Crystals of space group Amm2: degree of spin polarisation near the Fermi level, density of states near the Fermi level and net spin moment per atom

This entry gives degree of spin polarisation near the Fermi level, density of states near the Fermi level and net spin moment per atom for 9 crystals of space group Amm2. The values come from PBEsol calculations in VASP.

```
crystal      degree of spin polarisation (%)  DOS within 0.2 eV of the Fermi level (states/eV per atom)  net moment per atom (μB)
Ta2Cr3CN4                                  0                                                       0.45                       0.0
Co4Ir2WMo                                  8                                                       0.79                       0.2
Mn3Ni3Sn2                                  8                                                       0.88                       0.9
Fe5Co3NiPt                                36                                                       1.05                       1.8
MnFe5Co2Pd2                               20                                                       0.97                       1.8
Fe3Co7                                    35                                                       1.26                       1.8
TaVS5                                     32                                                       0.55                       0.1
MnFe2Ni2Pd3                               65                                                       0.95                       1.5
GdYGe2                                    12                                                       0.57                       1.8
```

The density of states near the Fermi level of Fe3Co7 is 1.26 states/eV per atom, the highest here. The density of states near the Fermi level of Ta2Cr3CN4 is 0.45 states/eV per atom, the lowest here. The density of states near the Fermi level follows the net spin moment per atom in most cases. A larger net spin moment per atom tends to mean a higher density of states near the Fermi level. Compare GdYGe2 with MnFe2Ni2Pd3. GdYGe2 has the larger net spin moment per atom (1.8 μB against 1.5 μB), but its density of states near the Fermi level is lower (0.57 states/eV per atom against 0.95 states/eV per atom). The 4 crystals that contain iron have a mean density of states near the Fermi level of 1.06 states/eV per atom. The others have a mean density of states near the Fermi level of 0.65 states/eV per atom. The calculations say nothing about whether all these crystals can be made. Several are hypothetical.